### Computed density of states near the Fermi level and minimum optical phonon frequency for crystals that contain calcium

For 8 crystals that contain calcium I have computed the density of states near the Fermi level and minimum optical phonon frequency with PBEsol, using GPAW. The results are collected in the table below.

| crystal | structure | DOS within 0.2 eV of the Fermi level (states/eV per atom) | min. optical phonon at Γ (cm⁻¹) |
|---|---|---|---|
| CaSi | Cmcm | 0.47 | 150 |
| CaGe | Cmcm | 0.44 | 91 |
| CaPb3 | Cu3Au type | 0.37 | 42 |
| CaCuSe2 | P4/mmm | 0.32 | -53 |
| CaSi2 | CdI2 type | 0.20 | 187 |
| CaAuBi | half-Heusler | 0.12 | 93 |
| CaAuAs | half-Heusler | 0.06 | 99 |
| CaYAsS | P4/mmm | 0.04 | 107 |

Of the crystals in the table, CaSi has the highest density of states near the Fermi level, 0.47 states/eV per atom, and CaYAsS the lowest, 0.04 states/eV per atom. I can see no clear relation between density of states near the Fermi level and minimum optical phonon frequency in this table. Readers of the table should take each negative phonon frequency as an imaginary frequency. A structure with one of these is not stable in the form shown.